The volume per atom, formation energy, net spin moment per atom and density of crystals that contain nickel, as calculated

The table lists volume per atom, formation energy, net spin moment per atom and density for 9 crystals that contain nickel. I calculated every value with PBEsol, running VASP.

| crystal | volume per atom (Å³) | formation energy (eV/atom) | net moment per atom (μB) | density (g/cm³) |
|---|---|---|---|---|
| CoNiPt4 (P4/mmm) | 13.61 | -0.078 | 0.675 | 18.3 |
| TiNi (I4/mmm) | 13.03 | -0.376 | 0.009 | 6.8 |
| MnAl4Ni3 (P4/mmm) | 11.94 | -0.574 | 0.243 | 5.9 |
| Fe4Ni3Pt (P4/mmm) | 11.46 | -0.091 | 1.587 | 10.8 |
| MnNi9Pt2 (P4/mmm) | 11.39 | -0.067 | 0.784 | 11.8 |
| Ta2NiO6 (Cmmm) | 11.21 | -2.381 | 0.222 | 8.5 |
| ZnCo3NiCu3 (P-6m2) | 11.04 | 0.074 | 0.614 | 9.2 |
| MgNi4O8 (R-3m) | 10.15 | -1.123 | 0.150 | 4.9 |
| FeNi3B4 (Cm) | 7.79 | -0.355 | 0.053 | 7.3 |

Broadly speaking, a crystal with a higher density also has a larger net spin moment per atom, but the pattern is not strict. Against this, CoNiPt4 has a higher density than Fe4Ni3Pt (18.3 g/cm³ against 10.8 g/cm³), while its net spin moment per atom is smaller: 0.675 μB against 1.587 μB. TiNi and MgNi4O8 are another exception: TiNi has the higher density (6.8 g/cm³ against 4.9 g/cm³), yet its net spin moment per atom is smaller than that of MgNi4O8 (0.009 μB against 0.150 μB). A mean density of 13.6 g/cm³ holds for the 3 crystals that contain platinum, compared with 7.1 g/cm³ for the others. Of all the crystals here, CoNiPt4 has the highest density (18.3 g/cm³) and MgNi4O8 the lowest (4.9 g/cm³).